## Band gap and ionisation energy for a set of films that contain zinc

For 10 films that contain zinc, the band gap and ionisation energy were calculated with vdW-DF-cx, using SIESTA 5.4.2, and are given in the following table. The crystal structures had previously been relaxed with PBE.

```
crystal,crystal structure,film,band gap (eV),ionisation energy (eV)
Ca2MgZn3Sb4(10-11),–,"14 Å, Mg at the surface",0.6,3.322
Ca2Zn3SnSb4(10-11),–,"14 Å, Sn at the surface",0.5,3.612
Ca2Zn3CdSb4(10-11),–,"14 Å, Cd at the surface",0.5,3.901
CaZn2Sb2(10-11),–,"14 Å, Zn at the surface",0.4,3.910
Mg4ZnS5(100),C2/m,10.6 Å,1.3,4.809
ZnSiN2(11-20),R3m,4.6 Å,1.0,5.478
MgZn2Te3(11-20),P3m1,4.4 Å,2.8,5.585
ZnBe3Te2S2(11-20),R3m,7.7 Å,2.2,5.623
Zn2CdHgS4(11-20),P3m1,8.0 Å,1.9,5.849
MgZn4CdO6(010),Cm,15.1 Å,1.2,6.352
```

The largest band gap in the table belongs to MgZn2Te3(11-20), with 2.8 eV, and the smallest to CaZn2Sb2(10-11), with 0.4 eV. A larger band gap goes, as a rule, with a higher ionisation energy. A counterexample is provided by Ca2MgZn3Sb4(10-11) and CaZn2Sb2(10-11). The band gap is 0.6 eV for Ca2MgZn3Sb4(10-11) and 0.4 eV for CaZn2Sb2(10-11), so that of Ca2MgZn3Sb4(10-11) is larger. The ionisation energy is 3.322 eV for Ca2MgZn3Sb4(10-11) and 3.910 eV for CaZn2Sb2(10-11), so that of Ca2MgZn3Sb4(10-11) is lower. A mean band gap of 0.5 eV is found for the 4 crystals that contain calcium, and one of 1.7 eV for the rest.